# Calculated density of states near the Fermi level and maximum shift of a host atom of point defects in crystals that contain nickel

Each row of the table is one of 10 point defects in crystals that contain nickel. The columns give the density of states near the Fermi level and maximum shift of a host atom. All entries were obtained with PBEsol in VASP.

| crystal | crystal structure | defect | DOS within 0.4 eV of the Fermi level (states/eV per atom) | max. shift of a host atom (Å) |
|---|---|---|---|---|
| CoNi2Si6 | Immm | Ni interstitial, cell of 37 atoms | 0.21 | 0.097 |
| CoNiSi4 | Pmmn | Co vacancy, cell of 23 atoms | 0.23 | 0.141 |
| Co3NiSi8 | Pm-3m | Si-on-Co antisite, cell of 24 atoms | 0.25 | 0.129 |
| BeNi | P4/mmm | Be-on-Ni antisite, −0.8% biaxial strain in the (001) plane, cell of 32 atoms | 0.40 | 0.032 |
| Al2NiRh | P4/mmm | Ni-on-Al antisite, cell of 32 atoms | 0.45 | 0.087 |
| Al2CoNi3 | P4mm | Co vacancy, cell of 23 atoms | 0.90 | 0.229 |
| Fe3Co2Ni | P4/mmm | Co-on-Ni antisite, cell of 24 atoms | 1.01 | 0.018 |
| Fe3Ni | Fm-3m | Fe vacancy (next to 4 Fe and 4 Ni), cell of 31 atoms | 1.06 | 0.062 |
| CoNi3 | Cmmm | Ni-on-Co antisite, cell of 32 atoms | 1.35 | 0.011 |
| Ti2Ni | antifluorite | Ni-on-Ti antisite, cell of 24 atoms | 1.43 | 0.222 |

The Co vacancy in Al2CoNi3 has the largest maximum shift of a host atom of the table, 0.229 Å. The Ni-on-Co antisite in CoNi3 has the smallest, 0.011 Å. No clear tendency links the maximum shift of a host atom to the density of states near the Fermi level here.